## Films with (11-20) faces: calculated electron affinity and band gap

Calculated values of the electron affinity and band gap are presented for 16 films with (11-20) faces. The calculations were carried out with VASP 6.6.1 at the PBEsol level. The crystal structures had previously been relaxed with LDA.

```
crystal             crystal structure             film  electron affinity (eV)  band gap (eV)
AlGaInAs3(11-20)                 P3m1            8.1 Å                     4.1          1.021
Cd2TeSe(11-20)                   P3m1            8.8 Å                     3.9          1.604
AlB3As2P2(11-20)                  R3m            8.5 Å                     4.8          0.317
Zn2AsBr(11-20)                    R3m           10.1 Å                     4.2          0.788
Si2Ge3Sn(11-20)                  P3m1  8.0 Å, H-capped                     3.4          1.091
Al2SbAs(11-20)                    R3m           10.4 Å                     4.6          0.428
MgCdS2(11-20)                    P3m1            8.1 Å                     3.7          2.580
Zn3Cd2Se2S3(11-20)                R3m            7.9 Å                     3.9          2.101
Ba2PCl(11-20)                    R-3m            4.6 Å                     1.6          1.323
Hg2TeSe(11-20)                   P3m1            4.4 Å                     3.7          1.536
Al2GaP3(11-20)                   P3m1            9.6 Å                     4.7          0.874
MgSiO3(11-20)                     R-3            7.1 Å                     3.0          3.617
ScInCdO4(11-20)                   R3m            8.5 Å                     3.8          1.637
Si3Ge(11-20)                     P3m1  5.8 Å, H-capped                     3.1          2.068
GaInN2(11-20)                    P3m1           10.0 Å                     4.6          0.775
AlInSbAs(11-20)                  P3m1            8.5 Å                     4.0          0.998
```

On the whole, the data show an inverse tendency, with a smaller band gap mostly found alongside a larger electron affinity. Comparing Zn3Cd2Se2S3(11-20) with Ba2PCl(11-20) illustrates a departure from the trend. With an electron affinity of 3.9 eV against 1.6 eV, Zn3Cd2Se2S3(11-20) might be expected to follow the pattern, yet its band gap of 2.101 eV is larger than the 1.323 eV found for Ba2PCl(11-20). A second counter-example is provided by Cd2TeSe(11-20) and Si2Ge3Sn(11-20), where Cd2TeSe(11-20) has the larger electron affinity (3.9 eV and 3.4 eV, respectively) but its band gap is larger (1.604 eV and 1.091 eV, respectively). AlB3As2P2(11-20) shows the largest electron affinity of the set (4.8 eV). At the other end lies Ba2PCl(11-20), with 1.6 eV. Among the 5 crystals that contain aluminium, the mean electron affinity is 4.4 eV. The remaining crystals have a mean of 3.5 eV.